Band gaps of crystals of space group P-4m2

Below are the calculated band gaps of 18 crystals of space group P-4m2. The calculations used rSCAN as implemented in GPAW 26.7.0. Before these calculations, all structures were relaxed with r2SCAN. The mean atomic mass is not a result of the calculations, but follows directly from the chemical formula.

```
crystal,band gap (eV),mean atomic mass (u)
SiGe2Pb,0.00,95.1
SiPb3,0.00,162.4
GeSn2C,0.00,80.5
Li4Ag2BiSb,0.00,71.8
In2BiSb,0.00,140.1
In2BiAs,0.00,128.4
InAuSe2,0.00,117.4
Ga2AsN,0.00,57.1
GaInAs2,0.28,83.6
Ga3BP2N2,0.61,38.7
Cd2TeSe,0.87,107.8
AlAgTe2,1.02,97.5
AlAgSe2,1.27,73.2
LiInSe2,1.65,69.9
SiC3,1.68,16.0
AlAgS2,2.05,49.7
NbAlO4,2.60,30.6
Hf4SiGeSn2O16,3.88,54.5
```

A steady decrease in band gap appears in the series AlAgS2 2.05 eV, AlAgSe2 1.27 eV, AlAgTe2 1.02 eV, in which only one element changes, each time to the next member of its group. As a rule, though not without exceptions, the band gap is smaller for crystals whose mean atomic mass is higher. A departure from this pattern is seen for AlAgTe2 and Ga2AsN. Their mean atomic masses are 97.5 u and 57.1 u, so AlAgTe2 has the higher mean atomic mass, but the band gaps are 1.02 eV and 0.00 eV, so the band gap of AlAgTe2 is larger. Likewise, Cd2TeSe has the higher mean atomic mass when set against Li4Ag2BiSb, at 107.8 u versus 71.8 u, while its band gap, at 0.87 eV, is larger than the 0.00 eV of Li4Ag2BiSb. The 4 crystals that contain aluminium have a mean band gap of 1.73 eV, compared with 0.64 eV for the others.